This table collects calculated change in volume per atom, distance to the site's neighbours and density of states near the Fermi level for 6 point defects in crystals that contain nickel, obtained with PBEsol in VASP.

| crystal | crystal structure | defect | change in volume (%) | mean distance to neighbours (Å) | DOS within 0.4 eV of the Fermi level (states/eV per atom) |
|---|---|---|---|---|---|
| CoNiSiGe | Pmn2_1 | 25% Ga | 4.461 | 2.60 | 0.36 |
| ThNi2Ge2 | I4/mmm | 25% Sb, +0.75% biaxial strain in the (001) plane | 3.026 | 2.57 | 0.50 |
| Ti3NiS6 | R-3 | 16.7% Pt | 1.844 | 2.43 | 0.50 |
| FeNiAs4 | R-3m | P-doped, cell of 24 atoms | -0.989 | 2.39 | 0.57 |
| HfCoNiSi2 | I-4m2 | Pd-doped, cell of 25 atoms | 2.018 | 2.34 | 0.62 |
| CaMgNi4 | F-43m | Ag-doped, cell of 24 atoms | -0.321 | 2.89 | 0.94 |

Among these crystals, the density of states near the Fermi level is highest for Ag-doped CaMgNi4 (0.94 states/eV per atom) and lowest for CoNiSiGe with 25% Ga (0.36 states/eV per atom). Crystals with a higher density of states near the Fermi level tend to have a smaller change in volume per atom. Pd-doped HfCoNiSi2 and Ti3NiS6 with 16.7% Pt are one exception to this tendency: Pd-doped HfCoNiSi2 has the higher density of states near the Fermi level (0.62 states/eV per atom against 0.50 states/eV per atom), yet its change in volume per atom is larger (2.018 % against 1.844 %).